**Shear modulus, transverse speed of sound and minimum optical phonon frequency of crystals of space group Pmm2**

We calculated the shear modulus, transverse speed of sound and minimum optical phonon frequency of 12 crystals of space group Pmm2 with PET-OMat-S, using UPET, and the results are collected in the table.

```
crystal,shear modulus (GPa),transverse speed of sound (km/s),min. optical phonon at Γ (cm⁻¹)
HfTa2NbN4,207.4,4.03,136.8
Hf3V5N8,140.5,3.83,89.7
TiNi3Ru3W,116.1,3.21,114.5
Al4Ni2IrRu,69.4,2.88,101.4
CoNiCu2,67.4,2.74,112.5
MnFe2Ni5Pt4,94.8,2.65,75.8
Fe4Ni2PdPt,73.2,2.63,99.0
AlGaInAs3,32.4,2.62,41.4
TiAlCu6,47.1,2.51,95.6
HfNbW2Si4,60.2,2.49,44.5
CoCuPdSn,35.6,1.91,74.2
Ge5Pb3,11.5,1.32,25.5
```

Of all the crystals listed, HfTa2NbN4 has the highest shear modulus (207.4 GPa) and Ge5Pb3 the lowest (11.5 GPa). On the whole, crystals with a higher shear modulus also have a higher transverse speed of sound, though the pattern is not without exceptions. MnFe2Ni5Pt4 does not fit this tendency: its shear modulus is higher than that of Al4Ni2IrRu (94.8 GPa against 69.4 GPa), yet its transverse speed of sound is lower (2.65 km/s against 2.88 km/s). Another case runs against the tendency. Fe4Ni2PdPt has a higher shear modulus than CoNiCu2, 73.2 GPa compared with 67.4 GPa, but its transverse speed of sound of 2.63 km/s is lower than the 2.74 km/s found for CoNiCu2. Averaged over the 3 crystals that contain hafnium, the shear modulus comes to 136.0 GPa. For the remaining crystals the mean is 60.8 GPa. These results say nothing about whether every crystal here can be made, and some of them exist only on paper.